## Results for point defects in crystals that contain aluminium, distance to the site's neighbours and change in volume per atom

Calculated here with HSE06 in VASP: distance to the site's neighbours and change in volume per atom of 6 point defects in crystals that contain aluminium, one row per crystal.

| crystal | crystal structure | defect | mean distance to neighbours (Å) | change in volume (%) |
|---|---|---|---|---|
| AlP | zinc blende | B-doped, cell of 54 atoms | 2.0800 | −1.836 |
| AlF3 | R-3c | O-doped, cell of 32 atoms | 1.8497 | 0.212 |
| AlCuO2 | P6_3/mmc | Pt-doped, cell of 32 atoms | 1.9885 | 0.460 |
| Al2O3 | R-3c | Fe-doped, cell of 40 atoms | 1.9979 | 1.255 |
| AlNi | CsCl type | 25% Cr | 2.4963 | 1.879 |
| LaAl3Pd2 | P6/mmm | 16.7% In | 2.7903 | 3.119 |

Set side by side, change in volume per atom and distance to the site's neighbours mostly move in the same direction, a larger change in volume per atom going with a larger distance to the site's neighbours. An exception is Pt-doped AlCuO2 against B-doped AlP. Its change in volume per atom is larger (0.460 % against −1.836 %), yet its distance to the site's neighbours is smaller (1.9885 Å against 2.0800 Å). Looking down the change in volume per atom column, the values run from −1.836 % for B-doped AlP to 3.119 % for LaAl3Pd2 with 16.7% In.